Calculated formation energy and Fermi velocity of crystals of space group P4mm

Here are 9 crystals of space group P4mm, each with its formation energy and Fermi velocity as calculated with PBE in GPAW 26.7.0.

```
crystal   formation energy (eV/atom)  mean Fermi velocity (×10⁵ m/s)
TiNbCoRu                     -0.3529                           3.013
FeNi2Pt                      -0.0683                           2.911
ZnCrTlFe                      0.4647                           2.629
AlInCoRu                     -0.2056                           2.924
TiZnNiCu                     -0.2209                           3.096
ZrAlCuAg                     -0.1974                           4.370
MnZnNiSn                      0.0429                           4.022
TiTaAlRu                     -0.3158                           2.422
MnCo2Pd                       0.0544                           3.093
```

The highest formation energy belongs to ZnCrTlFe (0.4647 eV/atom), the lowest formation energy to TiNbCoRu (-0.3529 eV/atom). There is no obvious link between the Fermi velocity and the formation energy here. The 3 crystals that contain titanium have a mean formation energy of -0.2965 eV/atom, the rest one of 0.0151 eV/atom.